**Table of calculated Fermi velocity and density of states near the Fermi level: crystals of two elements**

The values in this table come from AM05 calculations in Quantum ESPRESSO 7.5 and cover the Fermi velocity and density of states near the Fermi level of 10 crystals of two elements. A relaxation with PBE precedes these calculations and supplies the crystal structures. Unlike the other columns, the mean atomic mass requires no calculation beyond the formula.

<table>
<tr><th>crystal</th><th>structure</th><th>mean Fermi velocity (×10⁵ m/s)</th><th>DOS within 0.2 eV of the Fermi level (states/eV per atom)</th><th>mean atomic mass (u)</th></tr>
<tr><td>FePt</td><td>CsCl type</td><td>2.9</td><td>1.51</td><td>125.5</td></tr>
<tr><td>Co3Ir</td><td>R-3m</td><td>2.9</td><td>1.24</td><td>92.3</td></tr>
<tr><td>MnFe2</td><td>Fmmm</td><td>2.8</td><td>1.18</td><td>55.5</td></tr>
<tr><td>CuO</td><td>P4_2/mmc</td><td>3.0</td><td>0.56</td><td>39.8</td></tr>
<tr><td>PdSb</td><td>NiAs type</td><td>7.5</td><td>0.48</td><td>114.1</td></tr>
<tr><td>MoN</td><td>NiAs type</td><td>6.9</td><td>0.47</td><td>55.0</td></tr>
<tr><td>AlPt</td><td>P4/mmm</td><td>8.8</td><td>0.35</td><td>111.0</td></tr>
<tr><td>ZrN</td><td>rock salt</td><td>10.2</td><td>0.33</td><td>52.6</td></tr>
<tr><td>ZnTe</td><td>NiAs type</td><td>5.1</td><td>0.30</td><td>96.5</td></tr>
<tr><td>MgAg3</td><td>Cmmm</td><td>11.1</td><td>0.28</td><td>87.0</td></tr>
</table>

Of all entries, MgAg3 reaches the highest Fermi velocity (11.1 ×10⁵ m/s), while MnFe2 shows the lowest (2.8 ×10⁵ m/s). Where the density of states near the Fermi level is higher, the Fermi velocity is mostly lower. The tendency does not hold between PdSb and ZnTe: the density of states near the Fermi level is 0.48 states/eV per atom for PdSb and 0.30 states/eV per atom for ZnTe, but the Fermi velocity is 7.5 ×10⁵ m/s for PdSb and 5.1 ×10⁵ m/s for ZnTe, so PdSb has the higher Fermi velocity.